### Results for point defects in crystals that contain tin: distance to the site's neighbours and maximum gap near the Fermi level

With Quantum ESPRESSO, the distance to the site's neighbours and maximum gap near the Fermi level were computed at the PBE level for 9 point defects in crystals that contain tin, which are collected in the following table.

\begin{tabular}{lrrrr}
\hline
crystal & crystal structure & defect & mean distance to neighbours (Å) & max. gap near the Fermi level (eV) \\
\hline
SrSnO3 & cubic perovskite & Ni-doped, cell of 40 atoms & 1.948 & 0.826 \\
SnS2 & Fd-3m & Cl-doped, cell of 24 atoms & 2.811 & 1.094 \\
TiSnPb2O6 & I4mm & 8.33\% F & 2.243 & 1.255 \\
SiSnC2 & I-42d & Pb-doped, cell of 32 atoms & 2.271 & 1.339 \\
SnPb2O4 & P4\_2/mbc & Bi-doped, cell of 28 atoms & 2.267 & 1.341 \\
ZnSnO3 & C2/m & 25\% Ga & 2.043 & 1.839 \\
GeSnI4 & – & 25\% Ag, sheet & 3.097 & 2.021 \\
Cs2SnCl6 & Fm-3m & Ba-doped, cell of 36 atoms & 3.529 & 2.709 \\
Sr2TiSnO6 & I4/m & Ag-doped, cell of 40 atoms & 2.886 & 2.804 \\
\hline
\end{tabular}

The maximum gap near the Fermi level ranges from 0.826 eV for Ni-doped SrSnO3 to 2.804 eV for Ag-doped Sr2TiSnO6. A tendency is seen for the maximum gap near the Fermi level to be larger where the distance to the site's neighbours is larger. Against this tendency, the maximum gap near the Fermi level of Cl-doped SnS2 (1.094 eV) is smaller than that of ZnSnO3 with 25% Ga (1.839 eV), even though the distance to the site's neighbours of Cl-doped SnS2 (2.811 Å) is larger than that of ZnSnO3 with 25% Ga (2.043 Å).